For 10 crystals that contain niobium, the Poisson's ratio and minimum optical phonon frequency shown below come from calculations with PET-OMat-S, run in UPET.

```json
[
  {"crystal": "HfTaNbVO8", "structure": "Cmm2", "Poisson's ratio": 0.31, "min. optical phonon at Γ (cm⁻¹)": 71.2},
  {"crystal": "Hf2NbAlO8", "structure": "Cmm2", "Poisson's ratio": 0.28, "min. optical phonon at Γ (cm⁻¹)": 60.5},
  {"crystal": "Zr2NbCN2", "structure": "P-3m1", "Poisson's ratio": 0.25, "min. optical phonon at Γ (cm⁻¹)": 129.0},
  {"crystal": "Hf2Ti2NbN5", "structure": "I4mm", "Poisson's ratio": 0.29, "min. optical phonon at Γ (cm⁻¹)": 74.3},
  {"crystal": "Nb2SiC", "structure": "R-3m", "Poisson's ratio": 0.40, "min. optical phonon at Γ (cm⁻¹)": 163.0},
  {"crystal": "NbAl10W", "structure": "P312", "Poisson's ratio": 0.18, "min. optical phonon at Γ (cm⁻¹)": 134.5},
  {"crystal": "Ta2NbMo3", "structure": "P4/mmm", "Poisson's ratio": 0.38, "min. optical phonon at Γ (cm⁻¹)": 66.6},
  {"crystal": "Nb2CrN3", "structure": "P-6m2", "Poisson's ratio": 0.26, "min. optical phonon at Γ (cm⁻¹)": 75.8},
  {"crystal": "NbPtIrW5", "structure": "Pmm2", "Poisson's ratio": 0.34, "min. optical phonon at Γ (cm⁻¹)": 75.1},
  {"crystal": "NbRuMo2", "structure": "Heusler", "Poisson's ratio": 0.34, "min. optical phonon at Γ (cm⁻¹)": 43.3}
]
```

Nb2SiC tops the list for minimum optical phonon frequency with 163.0 cm⁻¹, while NbRuMo2 comes last with 43.3 cm⁻¹. Knowing the minimum optical phonon frequency of a crystal here says little about its Poisson's ratio.